Below you will find 6 crystals of space group I4/mmm that contain nitrogen. Their band gaps were calculated with HSE06, and VASP was the program used. As a preparation step, all crystal structures were relaxed with PBEsol. The mean atomic mass in the table is not a calculated result. It follows directly from the chemical formula.

| crystal | band gap (eV) | mean atomic mass (u) |
|---|---|---|
| Ba2ZnN2 | 1.16 | 73.6 |
| Sr2ZnN2 | 1.71 | 53.7 |
| YSc2InN4 | 1.61 | 43.7 |
| Sc2InN3 | 1.57 | 41.1 |
| Ca2ZnN2 | 1.61 | 34.7 |
| Sc3AlN4 | 1.39 | 27.2 |

In this set of crystals, the mean atomic mass does not tell us much about the band gap. The two show no clear connection. Consider the series Ca2ZnN2 1.61 eV, Sr2ZnN2 1.71 eV, Ba2ZnN2 1.16 eV. From one crystal to the next, a single element is replaced by the one below it in the same group, yet the band gap follows no single direction.